The following table brings together 14 films that contain indium, with ionisation energy, minimum direct gap and electron affinity for each, as calculated with WC in the program GPAW. The geometry of each crystal came from an earlier relaxation with PBEsol, a method other than the one used for the values here.

```
crystal	crystal structure	film	ionisation energy (eV)	minimum direct gap (eV)	electron affinity (eV)
YGa2InN4(010)	–	12 Å, Y at the surface	2.99	0.756	2.23
ScAlInN3(010)	Imm2	8.9 Å	4.43	1.602	2.83
GaInSb2(11-20)	P3m1	4.5 Å	4.93	1.321	3.61
Al2GaIn2P5(010)	Cm	4.0 Å	5.63	2.139	3.65
InCu3O2(0001)	R-3m	6.5 Å	4.78	1.037	3.74
GaIn2As2P(010)	Cm	8.3 Å	4.99	1.215	3.78
GaIn2P3(010)	Imm2	12.1 Å	5.08	1.130	3.95
GaInAsP(010)	Pm	18.3 Å	5.01	0.912	4.10
In2Tl3I5(110)	–	15 Å, In at the surface	5.05	1.268	4.15
InP(110)	zinc blende	18.7 Å	5.16	0.902	4.26
InCuSe2(110)	I-42d	6.1 Å	4.99	0.981	4.30
In3SbPN(11-20)	P3m1	8.1 Å	4.53	0.329	4.31
GaInN2(010)	–	12 Å, In at the surface	5.17	0.557	4.61
InTe(110)	C2/m	12.4 Å	4.99	0.622	4.79
```

Broadly speaking, a larger minimum direct gap goes hand in hand with a smaller electron affinity in this table. The comparison between In2Tl3I5(110) and YGa2InN4(010) breaks the pattern. The minimum direct gap is 1.268 eV for In2Tl3I5(110) and 0.756 eV for YGa2InN4(010), but the electron affinity of In2Tl3I5(110), 4.15 eV, is larger than the 2.23 eV found for YGa2InN4(010). Of all the crystals listed, Al2GaIn2P5(010) has the largest minimum direct gap, namely 2.139 eV, and In3SbPN(11-20) the smallest, namely 0.329 eV.